Computed with PW91 (SIESTA): effective hole mass and formation energy for 6 crystals that contain lanthanum.

| crystal | hole mass (mₑ) | formation energy (eV/atom) |
|---|---|---|
| La2BeAs2Te (P-6m2) | 0.45 | -0.88 |
| La4Se3S2O2 (Amm2) | 1.28 | -2.22 |
| LaLuO3 (R-3c) | 0.88 | -3.52 |
| LaYO3 (R-3c) | 0.93 | -3.53 |
| LaScO3 (R-3c) | 0.85 | -3.62 |
| LaScO3 (I4/mcm) | 0.80 | -3.71 |

The effective hole mass ranges from 0.45 mₑ for La2BeAs2Te to 1.28 mₑ for La4Se3S2O2. In this set, the effective hole mass shows no clear trend with the formation energy.